VASP 6.6.1 calculations at the PBE level were carried out for 15 crystals of two elements, and the resulting Fermi velocity and maximum atomic spin moment are tabulated below.

```
crystal  structure  mean Fermi velocity (×10⁵ m/s)  max. spin moment of an atom (μB)
NdY           R-3m                            1.25                               3.3
NbCo2    CdI2 type                            2.98                               1.5
TmSb     NiAs type                            0.68                               1.5
AlCo3        P-6m2                            2.94                               1.7
HfMn     CsCl type                            3.54                               0.9
Co2W     CdI2 type                            2.31                               0.6
MnGa        P4/mmm                            5.08                               2.5
MnW           R-3m                            4.21                               1.7
TbS      rock salt                            1.01                               5.5
NiO       P6_3/mmc                            2.19                               1.3
Co3Rh        P-6m2                            3.18                               1.8
NbFe3        Fm-3m                            3.31                               2.6
Ni3Pt        P-6m2                            1.92                               0.7
CoPd         P-3m1                            3.70                               1.9
TiAu3       I4/mmm                            3.51                               0.2
```

Of all entries, the Fermi velocity is highest for MnGa (5.08 ×10⁵ m/s) and lowest for TmSb (0.68 ×10⁵ m/s). Within this set of crystals, the maximum atomic spin moment shows no evident dependence on the Fermi velocity. The 3 crystals that contain manganese have a mean Fermi velocity of 4.28 ×10⁵ m/s, the others one of 2.42 ×10⁵ m/s.